For 7 films with (110) faces, the electron affinity, ionisation energy and minimum direct gap were calculated with rVV10, using Quantum ESPRESSO, and are collected in the table. Structural relaxation had been carried out separately, with PBEsol, prior to these calculations.

```
crystal	crystal structure	film	electron affinity (eV)	ionisation energy (eV)	minimum direct gap (eV)
Al2AsP(110)	–	8 Å, P at the surface	4.4	5.63	1.65
GaSb(110)	zinc blende	17.3 Å	4.2	4.54	0.44
Mg3BrF5(110)	–	10 Å, Br at the surface	4.1	4.93	0.80
MgF2(110)	–	10 Å, F at the surface	3.2	8.89	5.68
AlAs(110)	–	8 Å, As at the surface	4.3	5.45	1.66
Al2SbAs(110)	–	8 Å, Sb at the surface	4.3	4.79	0.93
SiC(110)	zinc blende	15.4 Å, H-capped	3.4	5.24	1.89
```

Where the ionisation energy is higher, the minimum direct gap is usually larger too. Not all crystals follow this pattern. For Al2AsP(110), the ionisation energy is 5.63 eV and thus higher than the 5.24 eV of SiC(110), while the minimum direct gap of Al2AsP(110) (1.65 eV) is smaller than that of SiC(110) (1.89 eV). Of the listed crystals, MgF2(110) has the largest minimum direct gap, at 5.68 eV, and GaSb(110) the smallest, at 0.44 eV.